## Effective electron mass and band gap for a set of crystals of 5 elements

Calculated effective electron mass and band gap are given for 14 crystals of 5 elements, using LDA as implemented in CP2K. Prior to these calculations, the geometries were relaxed using PBEsol.

```
crystal	electron mass (mₑ)	band gap (eV)
Al5In2Sb4AsP2 (Cm)	0.1	0.45
Zn6Cd2TeSeS6 (Pm)	0.1	0.44
AlGa3SbAsP2 (Aem2)	0.1	0.39
MgHgGeSnO6 (R3)	0.2	1.17
MgGa3InCdO8 (R3m)	0.2	1.81
Y2Sc4GaInN8 (Fmm2)	0.3	0.59
Mg4Si2GeSnN8 (P1)	0.3	2.92
ScAlGaInO6 (R3)	0.4	3.01
Y2Sc2GaInN6 (C2)	0.4	1.09
Y3Al2GaIn2N8 (Cm)	0.5	1.20
NaLaTiSnO6 (P4mm)	0.6	1.83
Rb2CdSeSO6 (R-3m)	0.6	3.17
NaLaTiSnO6 (P4/mmm)	0.6	1.83
Sc2Al4GaBN8 (I-4m2)	0.8	2.62
```

The data show a tendency for band gap to be larger where effective electron mass is larger. Compared with Mg4Si2GeSnN8, Y3Al2GaIn2N8 has a larger effective electron mass (0.5 mₑ versus 0.3 mₑ) and yet a smaller band gap (1.20 eV versus 2.92 eV). An additional deviation involves NaLaTiSnO6 (P4mm) and ScAlGaInO6. Despite a larger effective electron mass of 0.6 mₑ against 0.4 mₑ for ScAlGaInO6, NaLaTiSnO6 (P4mm) has a band gap of 1.83 eV, which is smaller than the value of 3.01 eV for ScAlGaInO6. Among all entries, Rb2CdSeSO6 has the largest band gap at 3.17 eV, while AlGa3SbAsP2 has the smallest at 0.39 eV. The 6 crystals that contain oxygen have a mean band gap of 2.14 eV, the others 1.21 eV.